Calculated quantities: minimum direct gaps. Set: 11 crystals that contain silicon. Method: AM05. Program: VASP 6.6.1. Atomic positions and cell parameters were taken from a preceding r2SCAN relaxation. The column for mean atomic mass is derived from the composition alone.

```
crystal,structure,mean atomic mass (u),minimum direct gap (eV)
Si7Ge,Pm,33.7,0.341
Ag2SiTe3,Cmc2_1,104.4,0.542
Si3Ge2,R-3m,45.9,0.744
Si3Ge3N8,R-3m,29.6,1.708
Cd2SiSnO6,R3,46.8,1.802
Ge2SiN4,Cc,32.8,2.830
Si3Ge3N8,C2,29.6,3.155
BeAl2SiN4,I-42m,18.4,3.298
La2MgSiO6,R-3,42.6,4.069
La2CdSiO6,R-3,51.4,4.088
Lu2Si2O7,C2/m,47.1,4.802
```

No clear relation between mean atomic mass and minimum direct gap is seen in this table. For the subset of 4 crystals that contain oxygen, the average minimum direct gap is 3.690 eV. The complementary subset averages 1.803 eV. A close match in mean atomic mass between Cd2SiSnO6 and Lu2Si2O7 (46.8 u, 47.1 u) is accompanied by a clear difference in minimum direct gap (1.802 eV, 4.802 eV).